## Calculated density, Fermi velocity and lattice parameter a of crystals with the rock-salt structure

Values of density, Fermi velocity and lattice parameter a are given for 7 crystals with the rock-salt structure. They were obtained from PBE+D3 calculations run in GPAW. The mean atomic mass is fixed by the formula and does not depend on the calculations.

| crystal | mean atomic mass (u) | density (g/cm³) | mean Fermi velocity (×10⁵ m/s) | a (Å) |
|---|---|---|---|---|
| InTe | 121 | 6.70 | 9.64 | 6.2181 |
| CdTe | 120 | 7.25 | 5.61 | 6.0366 |
| InSe | 97 | 6.41 | 8.45 | 5.8571 |
| CeP | 86 | 5.97 | 1.24 | 5.7515 |
| CeS | 86 | 6.36 | 1.31 | 5.6431 |
| InS | 73 | 5.47 | 7.70 | 5.6287 |
| CeN | 77 | 8.10 | 2.12 | 5.0177 |

No crystal in the table exceeds InTe in lattice parameter a (6.2181 Å), and none falls below CeN (5.0177 Å). A higher mean atomic mass mostly goes with a larger lattice parameter a in these crystals. Counter to this, CeN combines a higher mean atomic mass than InS (77 u against 73 u) with a smaller lattice parameter a (5.0177 Å against 5.6287 Å). In the series InS 5.6287 Å, InSe 5.8571 Å, InTe 6.2181 Å, only one element changes, descending its group, and the lattice parameter a rises at every step. Averaged over the 3 crystals that contain cerium, the lattice parameter a is 5.4708 Å. The average over the others is 5.9351 Å.